For 19 films that contain oxygen, the surface energy and band gap were calculated in SIESTA 5.4.2 at the PW91 level and are listed in the table.

| crystal | crystal structure | film | surface energy (J/m²) | band gap (eV) |
|---|---|---|---|---|
| YTaO4(010) | P2/c | 5.4 Å | 0.63 | 4.636 |
| Al2O3(100) | C2/m | 11.6 Å | 0.85 | 4.291 |
| MgO(001) | rock salt | 6.3 Å | 1.02 | 3.663 |
| GeO2(0001) | P3_121 | 11.5 Å | 0.60 | 3.115 |
| TaInO4(010) | P2/c | 5.8 Å | 0.74 | 2.615 |
| BaO2(001) | I4/mmm | 10.4 Å | 0.27 | 2.533 |
| ZnO(10-10) | wurtzite | 5.7 Å | 1.00 | 1.541 |
| TiO2(001) | P4_2/mnm | 7.4 Å | 1.66 | 1.468 |
| SnO2(100) | rutile | 7.2 Å | 1.09 | 1.184 |
| ZrSiO4(110) | F-43m | 11.7 Å | 1.41 | 1.168 |
| MgZnO2(11-20) | R-3m | 4.5 Å | 2.12 | 0.199 |
| Au2O3(010) | Fdd2 | 9.7 Å | 1.24 | 0.166 |
| RuWO4(010) | Cmmm | 3.4 Å | 0.81 | 0.000 |
| MnO2(100) | rutile | 8.9 Å | 1.02 | 0.000 |
| Li2NiAuO4(100) | I-4m2 | 8.6 Å | 0.31 | 0.000 |
| CuRhO2(10-10) | R-3m | 4.5 Å | 1.12 | 0.000 |
| OsO2(001) | rutile | 11.2 Å | 2.06 | 0.000 |
| CuO(101) | P4_2/mmc | 7.7 Å | 0.83 | 0.000 |
| ZnCdO2(110) | P4/mmm | 6.8 Å | 0.61 | 0.000 |

MgZnO2(11-20) has the highest surface energy, at 2.12 J/m². BaO2(001) has the lowest, at 0.27 J/m². We see no clear link between the surface energy and the band gap among these crystals. GeO2(0001) and ZnCdO2(110) have nearly the same surface energy (0.60 J/m² and 0.61 J/m²) but clearly different band gaps (3.115 eV and 0.000 eV).